**Net spin moments per atom computed for crystals of two elements**

The following table gives calculated net spin moments per atom for 8 crystals of two elements. The calculations used PW91 and were carried out with FLEUR. The crystal structures were relaxed beforehand with PBE. The mean atomic mass is not a calculated result. It follows directly from the chemical formula.

```json
[
  {"crystal": "MnAl (CsCl type)", "mean atomic mass (u)": 41.0, "net moment per atom (μB)": 0.00},
  {"crystal": "FeNi3 (C2/m)", "mean atomic mass (u)": 58.0, "net moment per atom (μB)": 1.14},
  {"crystal": "FeSe (NiAs type)", "mean atomic mass (u)": 67.4, "net moment per atom (μB)": 1.17},
  {"crystal": "NbCo2 (P6_3/mmc)", "mean atomic mass (u)": 70.3, "net moment per atom (μB)": 0.31},
  {"crystal": "MnPd (CsCl type)", "mean atomic mass (u)": 80.7, "net moment per atom (μB)": 0.00},
  {"crystal": "CoIr (P4/mmm)", "mean atomic mass (u)": 125.6, "net moment per atom (μB)": 0.53},
  {"crystal": "MnHg (CsCl type)", "mean atomic mass (u)": 127.8, "net moment per atom (μB)": 0.00},
  {"crystal": "FePt3 (Cu3Au type)", "mean atomic mass (u)": 160.3, "net moment per atom (μB)": 1.05}
]
```

Although their mean atomic mass is almost equal, 125.6 u for CoIr and 127.8 u for MnHg, the net spin moment per atom differs markedly: 0.53 μB against 0.00 μB. No systematic connection between the mean atomic mass and the net spin moment per atom is apparent in these data. The mean net spin moment per atom is 1.12 μB for the 3 crystals that contain iron and 0.17 μB for the rest of the table.